The table lists mean nearest-neighbour distance and minimum direct gap for 8 sheets that contain sulfur, all calculated with LDA in CP2K 2026.2.

```
crystal                          form  mean nearest-neighbour distance (Å)  minimum direct gap (eV)
Mo3SeS5                  single layer                                2.398                     1.84
AlBiS3                   single layer                                2.404                     1.75
ZrS2           turned 180°, S over Zr                                2.528                     1.48
Sn2SeS3                      2 layers                                2.576                     1.06
Sb4Se3S3                     2 layers                                2.578                     0.99
ZrTiSnS6                 single layer                                2.435                     0.81
Sn3Se4S2                 single layer                                2.616                     0.79
Sc2In2Te2SeS3            single layer                                2.599                     0.20
```

The minimum direct gap is largest for Mo3SeS5 (1.84 eV) and smallest for Sc2In2Te2SeS3 (0.20 eV). A tendency is clear: where the minimum direct gap is larger, the mean nearest-neighbour distance is mostly smaller. Against the trend, the mean nearest-neighbour distance of Sn2SeS3 (2.576 Å) is larger than that of ZrTiSnS6 (2.435 Å), even though the minimum direct gap of Sn2SeS3 is larger, 1.06 eV against 0.81 eV.